The values below were calculated, not measured. They cover mean nearest-neighbour distance and interlayer binding energy for 10 sheets that contain sulfur and were obtained with PET-OMAD-S+D3(BJ) in UPET.

| crystal | form | mean nearest-neighbour distance (Å) | binding energy of the two layers (J/m²) |
|---|---|---|---|
| WTeS | parallel, S over W | 2.5045 | 1.0546 |
| In2SeS | turned 180°, S over In | 2.5674 | 0.4650 |
| Bi2S3 | parallel, S over Bi | 2.7452 | 0.5099 |
| In2S3 | parallel, S over S | 2.5559 | 0.3231 |
| MoSeS | parallel, Se over S | 2.4228 | 0.5991 |
| WS2 | turned 180°, S over S | 2.3904 | 0.6162 |
| ZrSeS | parallel, S over Zr | 2.5739 | 0.6067 |
| MoS2 | parallel, S over a hollow | 2.3800 | 0.8569 |
| SnS2 | turned 180°, S over S | 2.5573 | 0.2863 |
| Al2SeS | parallel, Se over Al | 2.3697 | 0.4166 |

At the top of the range in mean nearest-neighbour distance stood Bi2S3 with 2.7452 Å, and at the bottom Al2SeS with 2.3697 Å. The data gave no sign of a clear link between mean nearest-neighbour distance and interlayer binding energy.